### Table of crystals that contain sulfur with their computed elastic constant C12 and band gap

The table below lists 15 crystals that contain sulfur with their elastic constant C12 and band gap. All of these values come from PBE calculations run in SIESTA 5.4.2. As a rule, band gaps from PBE are smaller than measured ones.

| crystal | C12 (GPa) | band gap (eV) |
|---|---|---|
| Cd2Hg2SO3 (P4/mmm) | 86 | 0.000 |
| HfSiS (P4/nmm) | 86 | 0.000 |
| Sc3BePS4 (P-43m) | 71 | 1.319 |
| Zn4SeS3 (P-43m) | 64 | 1.925 |
| Hg4SeS3 (P-43m) | 59 | 0.000 |
| AlAgS2 (I-42d) | 59 | 2.063 |
| CdHgS2 (P4/mmm) | 56 | 0.000 |
| Cd4SeS3 (P-43m) | 52 | 1.003 |
| MnHgS2 (P-4m2) | 50 | 0.000 |
| CdSnS2 (R-3m) | 46 | 0.382 |
| MgS (wurtzite) | 44 | 3.358 |
| BaCd3S4 (Pm-3m) | 36 | 0.000 |
| Na4Mg2CS2 (P4/mmm) | 27 | 0.000 |
| BaSnS2 (R-3m) | 27 | 1.401 |
| NbAg3S4 (P-43m) | 13 | 1.661 |

Here is a series that isn't monotonic: Zn4SeS3 64 GPa, Cd4SeS3 52 GPa, Hg4SeS3 59 GPa. One element moves down its group, and the elastic constant C12 changes direction along the way. The band gap and the elastic constant C12 seem unrelated for these crystals, at least in any way the table makes clear.